# Results on formation energy, lattice parameter b and band gap for crystals of space group C222 that contain oxygen

The table below lists formation energy, lattice parameter b and band gap for 8 crystals of space group C222 that contain oxygen, all calculated at the WC level with SIESTA.

\begin{tabular}{lrrr}
\hline
crystal & formation energy (eV/atom) & b (Å) & band gap (eV) \\
\hline
Zr3HfO8 & -3.5767 & 10.629 & 3.9 \\
Zr2HfTiO8 & -3.4782 & 10.413 & 2.9 \\
Ti2GeO6 & -2.5365 & 9.703 & 3.7 \\
Ti2NbVO8 & -2.9100 & 9.547 & 0.0 \\
TiNb3O8 & -2.8430 & 8.769 & 0.0 \\
TaNb3O8 & -2.7760 & 8.729 & 0.0 \\
Nb3VO8 & -2.6938 & 8.660 & 0.0 \\
GeC2O6 & -0.8985 & 8.166 & 3.9 \\
\hline
\end{tabular}

With some exceptions, the crystals whose lattice parameter b is larger show a lower formation energy. For Ti2GeO6 and TiNb3O8, things go the other way: Ti2GeO6 leads in lattice parameter b with 9.703 Å against 8.769 Å, but its formation energy is higher, at −2.5365 eV/atom compared with −2.8430 eV/atom. The largest lattice parameter b in the table belongs to Zr3HfO8, at 10.629 Å, and the smallest to GeC2O6, at 8.166 Å. Averaged over the 4 crystals that contain niobium, the lattice parameter b is 8.926 Å, compared with 9.728 Å for all others.